Maximum atomic spin moment and density of states near the Fermi level in crystals that contain oxygen, calculated values

Below are 13 crystals that contain oxygen. The columns give their maximum atomic spin moment and density of states near the Fermi level. These values come from LDA+U calculations in GPAW 26.7.0. The crystal structures were relaxed beforehand with PBEsol.

| crystal | structure | max. spin moment of an atom (μB) | DOS within 0.2 eV of the Fermi level (states/eV per atom) |
|---|---|---|---|
| CoO | rock salt | 2.656 | 1.7 |
| CoRuBi2O6 | P4/mmm | 2.866 | 0.6 |
| SrCoO3 | cubic perovskite | 2.345 | 0.6 |
| FeO | rock salt | 3.690 | 0.5 |
| MnCoCu2O4 | I-4m2 | 3.958 | 0.5 |
| CoHgSeO | P3m1 | 2.337 | 0.4 |
| BaYCuRuO5 | P4mm | 0.000 | 0.4 |
| FeRuBi2O6 | P4/mmm | 4.102 | 0.4 |
| Sr2MnFeO6 | P4/mmm | 3.622 | 0.2 |
| Ba2FeMoO6 | Fm-3m | 3.964 | 0.2 |
| BaYCrCuO5 | P4mm | 2.755 | 0.2 |
| In2CuSnO6 | P-6m2 | 0.687 | 0.1 |
| SrCaCo2O5 | Pmmm | 2.667 | 0.1 |

FeRuBi2O6 has the largest maximum atomic spin moment in the table, at 4.102 μB. BaYCuRuO5 has the smallest, at 0.000 μB. In this table, the maximum atomic spin moment and the density of states near the Fermi level show no clear relation.